For 10 crystals that contain gold the formation energy, band gap and volume per atom were computed with N12, using VASP 6.6.1, and the results are listed below. The mean atomic mass column comes from the chemical formula alone, not from the calculations.

```
crystal             mean atomic mass (u)  formation energy (eV/atom)  band gap (eV)  volume per atom (Å³)
LuAuO2 (P6_3/mmc)                    101                     -2.1683            2.6                15.530
ScAuO2 (P6_3/mmc)                     68                     -2.1585            2.0                13.524
AlGaAu2O4 (R-3m)                      69                     -1.5143            0.5                11.444
AlInAu2O4 (R-3m)                      75                     -1.3101            0.2                12.693
Al2AgAuS4 (I-4)                       61                     -0.5706            1.7                20.434
AlAuS2 (I-42d)                        72                     -0.4802            1.2                20.295
AlCd2AuSe4 (I-42m)                    96                     -0.4484            0.3                26.125
Ni3AuSn2 (P6/mmm)                    102                     -0.2085            0.0                16.367
AlAuTe2 (I-42d)                      120                     -0.1881            0.4                29.501
In3AuP2Te2 (P-4m2)                   107                     -0.1469            0.0                28.743
```

The formation energy and the band gap broadly run in opposite directions here. A higher formation energy usually means a smaller band gap, though not in every case. Al2AgAuS4 goes against this. Its formation energy is higher than that of AlGaAu2O4 (-0.5706 eV/atom against -1.5143 eV/atom), yet its band gap is larger (1.7 eV against 0.5 eV).

Calculations of this kind do not tell us whether all of these crystals can actually be made, and some of them exist only on paper.